The following table holds calculated values. It gives the maximum gap near the Fermi level, distance to the site's neighbours and change in volume per atom for 9 point defects in crystals that contain zinc. The calculations used PBE in VASP 6.6.1.

```
crystal	crystal structure	defect	max. gap near the Fermi level (eV)	mean distance to neighbours (Å)	change in volume (%)
ZnTe	zinc blende	12.5% As	1.06	2.45	-3.3
InGaZnO4	R3m	25% Si	1.09	1.78	-0.4
Zn3HgSe2S2	Cm	8.33% Al	0.73	2.36	1.1
Zn2CdS3	R3	Cl-doped, cell of 24 atoms	1.38	2.68	3.4
CsLaZnTe3	Cmcm	25% Al	1.46	2.70	1.2
Zn2SeS	P-4m2	6.25% Al, +0.5% biaxial strain in the (001) plane	1.42	2.38	1.2
Mg3Zn2O5	R-3m	Ga-doped, cell of 40 atoms	1.74	2.09	1.6
MgZnAl4O8	F-43m	Sn-doped, cell of 28 atoms	2.88	2.19	5.6
ZnSiO3	Imm2	25% Al	1.92	1.79	5.9
```

As a rule, a larger maximum gap near the Fermi level goes with a larger change in volume per atom in this table. Compare CsLaZnTe3 with 25% Al with Cl-doped Zn2CdS3. The maximum gap near the Fermi level is larger for CsLaZnTe3 with 25% Al (1.46 eV against 1.38 eV). The change in volume per atom is smaller for CsLaZnTe3 with 25% Al (1.2 % against 3.4 %). This runs against the tendency. No crystal in the table has a maximum gap near the Fermi level above that of Sn-doped MgZnAl4O8, which is 2.88 eV. None has a maximum gap near the Fermi level below that of Zn3HgSe2S2 with 8.33% Al, which is 0.73 eV. 4 crystals in the table contain oxygen. Their mean maximum gap near the Fermi level is 1.91 eV. The mean for the other crystals is 1.21 eV.